**Formation energy, mean nearest-neighbour distance and effective hole mass for a set of crystals that contain gallium**

The table below lists the formation energy, mean nearest-neighbour distance and effective hole mass of 10 crystals that contain gallium, as calculated with LDA in CP2K.

```
crystal	structure	formation energy (eV/atom)	mean nearest-neighbour distance (Å)	hole mass (mₑ)
ScAlGa2O6	R3	-2.860	1.913	2.0
AlGaO3	R3c	-2.756	1.871	1.4
Al3GaSe6	Cm	-0.748	2.422	0.8
GaAg2BSe2S2	C2	-0.369	2.144	0.7
GaAlN2	P-4m2	-1.284	1.893	0.5
Ga4SeS3	Cm	-0.716	2.332	0.3
GaAlAs2	Cm	-0.411	2.434	0.2
Al2Ga5InAs8	Cm	-0.349	2.440	0.1
Ga4Sb2AsP	I-4	-0.243	2.435	0.1
AlGaInSb3	Cm	-0.140	2.653	0.1
```

A mean effective hole mass of 0.1 mₑ is found for the 3 crystals that contain arsenic, compared with 0.8 mₑ for the rest. A higher formation energy tends to go with a smaller effective hole mass in this table. An exception is found in GaAg2BSe2S2 and Ga4SeS3: GaAg2BSe2S2 has the higher formation energy of the two (-0.369 eV/atom against -0.716 eV/atom), yet its effective hole mass is larger than that of Ga4SeS3 (0.7 mₑ against 0.3 mₑ).